### Calculated maximum zone-centre phonon frequency without LO shift, density, volume per atom and bulk modulus of crystals of space group C2/m

For 7 crystals of space group C2/m, the maximum zone-centre phonon frequency without LO shift, density, volume per atom and bulk modulus were calculated in MACE with MACE-MPA-0, and the table collects the results.

| crystal | max. phonon at Γ, no LO shift (cm⁻¹) | density (g/cm³) | volume per atom (Å³) | bulk modulus (GPa) |
|---|---|---|---|---|
| Hf2Ta3O10 | 611.1 | 11.059 | 10.608 | 289 |
| TaNb3N4 | 567.5 | 9.587 | 11.165 | 274 |
| Pd3Pt2 | 195.8 | 15.224 | 15.476 | 190 |
| Y3Sc2GaN6 | 580.2 | 5.446 | 12.969 | 171 |
| NbVGa6 | 212.1 | 7.631 | 15.292 | 124 |
| Bi4SbIO4 | 434.7 | 8.995 | 21.203 | 50 |
| Mn3NiTe4 | 151.8 | 6.919 | 22.016 | 40 |

As a tendency, crystals with a higher bulk modulus showed a smaller volume per atom. A counterexample was Pd3Pt2 compared with Y3Sc2GaN6. Its bulk modulus of 190 GPa exceeded the 171 GPa of Y3Sc2GaN6, but its volume per atom of 15.476 Å³ was larger than the 12.969 Å³ of Y3Sc2GaN6.